Here we give calculated maximum zone-centre phonon frequency without LO shift, minimum optical phonon frequency and density for 9 crystals that contain zirconium. All values come from PBE+D3(BJ) runs in VASP.

<table>
<tr><th>crystal</th><th>structure</th><th>max. phonon at Γ, no LO shift (cm⁻¹)</th><th>min. optical phonon at Γ (cm⁻¹)</th><th>density (g/cm³)</th></tr>
<tr><td>ZrHf2TiS8</td><td>P2/m</td><td>340</td><td>35.32</td><td>5.020</td></tr>
<tr><td>ZrHf2S6</td><td>C2/m</td><td>329</td><td>55.74</td><td>5.471</td></tr>
<tr><td>ZrHfS4</td><td>P2/m</td><td>328</td><td>64.20</td><td>5.087</td></tr>
<tr><td>ZrHfSeS3</td><td>Pm</td><td>317</td><td>64.96</td><td>5.497</td></tr>
<tr><td>ZrHf2Se3S3</td><td>Cm</td><td>310</td><td>53.60</td><td>6.260</td></tr>
<tr><td>Zr3HfSe6S2</td><td>Pm</td><td>309</td><td>27.59</td><td>5.773</td></tr>
<tr><td>Zr2Hf3Se10</td><td>P-3m1</td><td>264</td><td>14.96</td><td>6.874</td></tr>
<tr><td>ZrHfSe4</td><td>P-3m1</td><td>259</td><td>26.66</td><td>6.680</td></tr>
<tr><td>ZrTe2</td><td>CdI2 type</td><td>224</td><td>100.88</td><td>6.761</td></tr>
</table>

As the maximum zone-centre phonon frequency without LO shift rises, the density mostly drops, though not in every case. Compare ZrHf2S6 and ZrHfS4: ZrHf2S6 has the higher maximum zone-centre phonon frequency without LO shift, 329 cm⁻¹ against 328 cm⁻¹, yet its density of 5.471 g/cm³ is higher than the 5.087 g/cm³ found for ZrHfS4.